We calculated the gap between filled and empty levels and defect formation energy of 6 point defects in crystals that contain aluminium with LDA, running the calculations in GPAW. The table gathers the results.

| crystal | crystal structure | defect | gap between filled and empty levels (eV) | defect formation energy (eV) |
|---|---|---|---|---|
| ScAl5N6 | R3 | N vacancy (site 2 of 4), cell of 23 atoms | 0.0 | 5.4 |
| Al2GaN3 | P-3m1 | N vacancy (next to 3 Al and 3 Ga), cell of 23 atoms | 0.0 | 4.5 |
| AlIn6P7 | I-4m2 | In vacancy (site 2 of 3), cell of 27 atoms | 0.0 | 4.4 |
| Al4Ga2As3P3 | Pm | Ga-on-Al antisite (site 1 of 4), cell of 24 atoms | 1.2 | 0.4 |
| AlIn2Sb3 | P3m1 | In-on-Al antisite, cell of 24 atoms | 0.2 | 0.1 |
| InAlN2 | I-42d | Al-on-In antisite, cell of 32 atoms | 1.7 | -2.5 |

A crystal with a higher defect formation energy will, more often than not, have a smaller gap between filled and empty levels. Not every pair follows this rule. The Ga-on-Al antisite in Al4Ga2As3P3 has a higher defect formation energy than the In-on-Al antisite in AlIn2Sb3 (0.4 eV against 0.1 eV), yet its gap between filled and empty levels is larger: 1.2 eV against 0.2 eV.